**Point defects in crystals that contain gallium, calculated defect formation energy, density of states near the Fermi level and maximum shift of a host atom**

For 8 point defects in crystals that contain gallium, the defect formation energy, density of states near the Fermi level and maximum shift of a host atom were calculated with PBEsol in VASP 6.6.1. The values are given below.

```
crystal    crystal structure                                                                       defect  defect formation energy (eV)  DOS within 0.4 eV of the Fermi level (states/eV per atom)  max. shift of a host atom (Å)
Ga2Rh5As                Pbam                   Rh vacancy (next to 2 As, 4 Ga and 8 Rh), cell of 31 atoms                         1.259                                                       0.53                            0.1
GaCuS2                  R-3m                                                 Ga vacancy, cell of 27 atoms                         1.363                                                       0.43                            0.2
Nb4GaSe8               F-43m                                            Ga interstitial, cell of 27 atoms                         1.459                                                       0.40                            0.3
LaGa2                   Cmmm  O interstitial, −2.4% biaxial strain in the (11-20) plane, cell of 25 atoms                        −3.778                                                       0.51                            0.4
Al3Ga3PN5               P3m1                                   Ga vacancy (site 1 of 3), cell of 35 atoms                         4.075                                                       0.22                            0.4
AlGaAsN                 P3m1                         As vacancy (next to 3 Al and 1 Ga), cell of 31 atoms                         1.255                                                       0.16                            0.5
Al4Ga2PN5               P3m1                             P-on-Al antisite (site 4 of 4), cell of 36 atoms                         5.228                                                       0.10                            0.6
Ga2SbAs                  R3m                                            Sb interstitial, cell of 29 atoms                         2.861                                                       0.13                            1.4
```

Crystals with a higher density of states near the Fermi level mostly have a smaller maximum shift of a host atom. An exception is the O interstitial in LaGa2: its density of states near the Fermi level is higher than that of the Ga interstitial in Nb4GaSe8 (0.51 states/eV per atom against 0.40 states/eV per atom), yet its maximum shift of a host atom is larger (0.4 Å against 0.3 Å). Of all entries, the density of states near the Fermi level is highest for the Rh vacancy in Ga2Rh5As, at 0.53 states/eV per atom, and lowest for the P-on-Al antisite in Al4Ga2PN5, at 0.10 states/eV per atom. Mean density of states near the Fermi level: 0.16 states/eV per atom for the 3 crystals that contain aluminium, 0.40 states/eV per atom for all others. Defect energies are given for neutral defects, with atoms exchanged with the pure elements.